Values of distance to the site's neighbours and change in volume per atom in point defects in crystals that contain silicon

The distance to the site's neighbours and change in volume per atom in this table rest on calculations with PBE in the unnamed code and cover 18 point defects in crystals that contain silicon.

| crystal | crystal structure | defect | mean distance to neighbours (Å) | change in volume (%) |
|---|---|---|---|---|
| Y2Si2O7 | C2/m | 25% Ga | 1.84 | 3.7 |
| HfMoSi2C4 | P3m1 | Fe-doped, cell of 32 atoms | 1.86 | -1.8 |
| SiSn3C4 | P-43m | P-doped, cell of 32 atoms | 1.87 | -3.0 |
| Si3GeO8 | Immm | Al-doped, cell of 36 atoms | 1.89 | 1.1 |
| In4SiGe3O14 | R-3m | Ga-doped, cell of 44 atoms | 2.00 | 0.8 |
| MoSiC2 | P6_3mc | Al-doped, cell of 32 atoms | 2.01 | 0.9 |
| VSiC2 | P3m1 | Ga-doped, cell of 32 atoms | 2.03 | 1.1 |
| Mg2HfSiO6 | R3 | Sb-doped, cell of 40 atoms | 2.15 | 0.6 |
| SiGe6 | R-3m | P-doped, cell of 42 atoms | 2.42 | 0.1 |
| LaCu2Si2 | I4/mmm | Zn-doped, cell of 25 atoms | 2.50 | 0.7 |
| CoPtSi4 | R-3m | Al-doped, cell of 24 atoms | 2.56 | 4.5 |
| Si2Ge2Sn | R3m | As-doped, cell of 30 atoms | 2.64 | 1.1 |
| TiSi | Pnma | 25% Ta | 2.65 | 0.5 |
| Zr2Hf2Si4Se3S | I4mm | Ni-doped, cell of 48 atoms | 2.66 | -0.1 |
| CoPtSi2 | Pmc2_1 | 6.25% In | 2.66 | 2.1 |
| Si4GeSn3 | P2 | Sb-doped, cell of 32 atoms | 2.74 | 0.2 |
| Ti2SiGe | Pmmm | Ga-doped, −1.2% biaxial strain in the (100) plane, cell of 32 atoms | 2.78 | 0.2 |
| SiGe3Sn2 | P3m1 | Sb-doped, cell of 36 atoms | 2.83 | 0.4 |

Knowing the distance to the site's neighbours of a crystal here says little about its change in volume per atom. At 2.83 Å, the distance to the site's neighbours of Sb-doped SiGe3Sn2 is the largest in the table. The smallest distance to the site's neighbours belongs to Y2Si2O7 with 25% Ga, with 1.84 Å. A similar distance to the site's neighbours does not mean a similar change in volume per atom: Y2Si2O7 with 25% Ga has 1.84 Å and 3.7 %, P-doped SiSn3C4 has 1.87 Å and -3.0 %. A mean distance to the site's neighbours of 1.94 Å holds for the 4 crystals that contain carbon, against 2.45 Å for the rest.